For 8 crystals that contain platinum, the mean nearest-neighbour distance and density of states near the Fermi level were calculated with r2SCAN, using VASP 6.6.1, and the results are collected in the table.

<table>
<tr><th>crystal</th><th>structure</th><th>mean nearest-neighbour distance (Å)</th><th>DOS within 0.2 eV of the Fermi level (states/eV per atom)</th></tr>
<tr><td>PtSi</td><td>P2_13</td><td>2.44</td><td>0.18</td></tr>
<tr><td>Co3Ni2Pt2</td><td>I4/mmm</td><td>2.50</td><td>0.96</td></tr>
<tr><td>PtGe</td><td>P2_13</td><td>2.55</td><td>0.29</td></tr>
<tr><td>AlPt</td><td>R-3m</td><td>2.62</td><td>0.25</td></tr>
<tr><td>CoNi2Pt3Si3</td><td>P3m1</td><td>2.31</td><td>0.41</td></tr>
<tr><td>ZnPt</td><td>CsCl type</td><td>2.64</td><td>0.44</td></tr>
<tr><td>Ga2NiPt</td><td>P4/mmm</td><td>2.56</td><td>0.44</td></tr>
<tr><td>AgPt</td><td>WC type</td><td>2.78</td><td>0.38</td></tr>
</table>

The mean nearest-neighbour distance and the density of states near the Fermi level show no clear relation in this table. Averaged over the 3 crystals that contain nickel, the density of states near the Fermi level is 0.60 states/eV per atom, and over the remaining ones it is 0.31 states/eV per atom.